# Crystals that contain aluminium: density and volume per atom

For 15 crystals that contain aluminium, I computed the density and volume per atom with UPET 0.3.1 at the PET-OMat-S level, and the results are collected in the following table.

```
crystal              density (g/cm³)  volume per atom (Å³)
Al5InSb4As2 (Cm)                4.26                28.796
AlGaIn2SbAs3 (Cm)               4.95                28.203
AlIn2BSb2As2 (Cmm2)             5.17                26.533
AlGa3BAs5 (R3m)                 4.74                21.766
AlGa3P4 (P3m1)                  3.58                20.896
AlAgAu (R3m)                   10.56                17.400
Al9Ru2 (P2_1/c)                 4.07                16.485
AlIr (NiAs type)               11.38                15.988
TaAl10W (P312)                  5.55                15.834
Al6CoPt3 (P3m1)                 8.56                15.642
Al4Pt3Rh (R3)                  11.33                14.584
Al6Co2RhRu3 (Cm)                7.33                12.944
SrCaAl2O6 (P4/mmm)              4.21                10.948
Sc2Al2InN5 (R3m)                5.16                10.585
MgAl3B8 (Pmmm)                  3.04                 8.715
```

In this table, the volume per atom and the density show no clear relation to each other. Density is the mean atomic mass divided by the volume per atom. When mass is given in u and volume in Å³, the quotient times 1.6605 yields g/cm³. Of the crystals in the table, Al5InSb4As2 has the largest volume per atom (28.796 Å³) and MgAl3B8 the smallest (8.715 Å³).